**Calculated volume per atom and density of crystals of four elements**

The table below lists 9 crystals of four elements with their volume per atom and density, all calculated with PET-MAD-S 1.6 in UPET.

```
crystal      structure  volume per atom (Å³)  density (g/cm³)
Na6BrClO2        Fm-3m                  18.2            2.601
Cs2LiYCl6        Fm-3m                  28.9            3.301
Cd2BiAsS6        P-31m                  25.2            4.625
Al2Ga5InN8          Cm                  11.6            5.627
AlAgMo2O8           P2                  11.1            5.680
ZrWN2O2             Pc                  11.1            8.333
Hf3Ge2PbC2        Cmm2                  21.4            8.834
Ta4Nb4As3P5         Pm                  16.5            9.305
In3Au3As2N2       P4mm                  19.8            9.358
```

The density does not follow the volume per atom in any obvious way here. Density is the mean atomic mass divided by the volume per atom. With mass in u and volume in Å³, multiplying by 1.6605 gives g/cm³. Among the 3 crystals that contain oxygen, the mean volume per atom comes to 13.5 Å³. The other crystals reach a mean of 20.6 Å³.